Mean nearest-neighbour distance and density of states near the Fermi level of crystals that contain cobalt

For 10 crystals that contain cobalt, the mean nearest-neighbour distance and density of states near the Fermi level were calculated with rev-vdW-DF2, using CP2K 2026.2. The values are given in the table below. Unlike the other columns, the mean atomic mass was not calculated but derived from the formula.

```json
[
  {"crystal": "CoSi2 (fluorite)", "mean nearest-neighbour distance (Å)": 2.318, "mean atomic mass (u)": 38.37, "DOS within 0.2 eV of the Fermi level (states/eV per atom)": 0.352},
  {"crystal": "CoPdO2 (R-3m)", "mean nearest-neighbour distance (Å)": 1.932, "mean atomic mass (u)": 49.34, "DOS within 0.2 eV of the Fermi level (states/eV per atom)": 0.180},
  {"crystal": "ZrCo2Si2 (I4/mmm)", "mean nearest-neighbour distance (Å)": 2.368, "mean atomic mass (u)": 53.05, "DOS within 0.2 eV of the Fermi level (states/eV per atom)": 0.519},
  {"crystal": "HfCo2Si2 (I4/mmm)", "mean nearest-neighbour distance (Å)": 2.359, "mean atomic mass (u)": 70.51, "DOS within 0.2 eV of the Fermi level (states/eV per atom)": 0.512},
  {"crystal": "CoNiPt2Si4 (Pm)", "mean nearest-neighbour distance (Å)": 2.330, "mean atomic mass (u)": 77.52, "DOS within 0.2 eV of the Fermi level (states/eV per atom)": 0.301},
  {"crystal": "CoMo2 (fluorite)", "mean nearest-neighbour distance (Å)": 2.471, "mean atomic mass (u)": 83.61, "DOS within 0.2 eV of the Fermi level (states/eV per atom)": 1.323},
  {"crystal": "TiTaCo2Ru2 (Imm2)", "mean nearest-neighbour distance (Å)": 2.543, "mean atomic mass (u)": 91.47, "DOS within 0.2 eV of the Fermi level (states/eV per atom)": 1.248},
  {"crystal": "CoNiPt2Si2 (R3m)", "mean nearest-neighbour distance (Å)": 2.300, "mean atomic mass (u)": 93.99, "DOS within 0.2 eV of the Fermi level (states/eV per atom)": 0.344},
  {"crystal": "La2CoNi (R3m)", "mean nearest-neighbour distance (Å)": 2.660, "mean atomic mass (u)": 98.86, "DOS within 0.2 eV of the Fermi level (states/eV per atom)": 1.102},
  {"crystal": "CoTe2 (CdI2 type)", "mean nearest-neighbour distance (Å)": 2.581, "mean atomic mass (u)": 104.71, "DOS within 0.2 eV of the Fermi level (states/eV per atom)": 0.553}
]
```

In this set, the density of states near the Fermi level is highest for CoMo2 and lowest for CoPdO2, with values of 1.323 states/eV per atom and 0.180 states/eV per atom. A larger mean nearest-neighbour distance tends to go with a higher density of states near the Fermi level in this table. This does not hold for La2CoNi and CoMo2. The mean nearest-neighbour distance of La2CoNi is larger (2.660 Å against 2.471 Å), but its density of states near the Fermi level is lower (1.102 states/eV per atom against 1.323 states/eV per atom). A mean density of states near the Fermi level of 0.406 states/eV per atom is found for the 5 crystals that contain silicon, compared with 0.881 states/eV per atom for the rest.